Listed here are 11 crystals with the wurtzite structure with their volume per atom and density, as calculated with PBE in GPAW. Mean atomic masses are taken from the formula of each crystal. They are not calculated results.

| crystal | mean atomic mass (u) | volume per atom (Å³) | density (g/cm³) |
|---|---|---|---|
| InAs | 95 | 29.43 | 5.353 |
| CuI | 95 | 28.52 | 5.545 |
| GaP | 50 | 21.33 | 3.920 |
| ZnO | 41 | 12.35 | 5.471 |
| ZnS | 49 | 20.21 | 4.003 |
| CdSe | 96 | 29.65 | 5.359 |
| GaN | 42 | 12.14 | 5.726 |
| SiC | 20 | 10.57 | 3.150 |
| GaAs | 72 | 24.04 | 4.996 |
| AlN | 20 | 10.69 | 3.184 |
| CdO | 64 | 16.81 | 6.342 |

The largest volume per atom in the table belongs to CdSe (29.65 Å³), the smallest to SiC (10.57 Å³). A higher mean atomic mass mostly goes with a larger volume per atom in this table. Compare GaN and ZnO. Although the mean atomic mass of GaN (42 u) is higher than that of ZnO (41 u), the volume per atom of GaN (12.14 Å³) is smaller than that of ZnO (12.35 Å³). In the series GaN 12.14 Å³, GaP 21.33 Å³, GaAs 24.04 Å³ a single element is replaced by the next one down its group each time, and each replacement raises the volume per atom.

Because PBE usually overestimates volumes slightly, the densities it gives are slightly too low.